Listed below are the formation energy and maximum atomic spin moment of 12 crystals of space group Cmcm, as calculated with PBE+U in VASP.

| crystal | formation energy (eV/atom) | max. spin moment of an atom (μB) |
|---|---|---|
| BaV2B2O7 | -2.801 | 1.85 |
| NaCaVO4 | -2.782 | 0.00 |
| BaMnGe2O7 | -2.173 | 2.75 |
| FeReO3F2 | -2.167 | 3.73 |
| NaMnSnO4 | -1.868 | 3.90 |
| AlNi2AsO6 | -1.770 | 1.80 |
| KInCoO3 | -1.625 | 2.69 |
| Rb2KNi2O4 | -1.277 | 1.05 |
| Gd5SiGe2 | -0.711 | 7.06 |
| EuFe6Si2Ge4 | -0.211 | 6.71 |
| Rb2EuTl7 | -0.155 | 6.77 |
| EuMn2Zn10 | -0.069 | 6.72 |

The formation energy is highest for EuMn2Zn10 (-0.069 eV/atom) and lowest for BaV2B2O7 (-2.801 eV/atom). In most cases, the formation energy is higher where the maximum atomic spin moment is larger.

Counter to the trend, BaMnGe2O7 shows a formation energy of -2.173 eV/atom, which is lower than the -1.277 eV/atom found for Rb2KNi2O4, even though BaMnGe2O7 has the larger maximum atomic spin moment (2.75 μB against 1.05 μB). A mean formation energy of -2.058 eV/atom is obtained for the 8 crystals that contain oxygen, and one of -0.286 eV/atom for the rest.